### Films with (001) faces that contain oxygen, calculated surface energy and minimum direct gap

For 14 films with (001) faces that contain oxygen, surface energy and minimum direct gap were calculated with r2SCAN, using GPAW.

```
crystal      crystal structure    film  surface energy (J/m²)  minimum direct gap (eV)
MgO(001)             rock salt  10.5 Å                   1.07                     4.31
Ta2O5(001)                C2/c  10.7 Å                   1.76                     3.40
GeSnO4(001)             I4_1/a   5.4 Å                   0.82                     2.09
TiO2(001)                 Pnma   9.0 Å                   0.86                     3.17
TiGeO4(001)             P2_1/c   7.4 Å                   1.40                     2.31
BiPO4(001)                Cmcm  14.4 Å                   0.38                     4.38
GeO2(001)             P4_12_12  12.6 Å                   1.73                     2.78
TaInO4(001)               P2/c  10.3 Å                   1.53                     3.29
CaMoO4(001)             I4_1/a   8.5 Å                   0.56                     3.70
YVO4(001)               I4_1/a   8.3 Å                   0.85                     3.09
MgGeO2(001)               Pnma  15.1 Å                   0.52                     1.87
TaVO5(001)              P2_1/m  12.4 Å                   0.75                     0.99
SiGeO4(001)               P2_1   7.0 Å                   1.76                     3.59
NaReO4(001)             I4_1/a  11.5 Å                   0.25                     3.82
```

Sorting by the surface energy leaves the minimum direct gap without a clear pattern.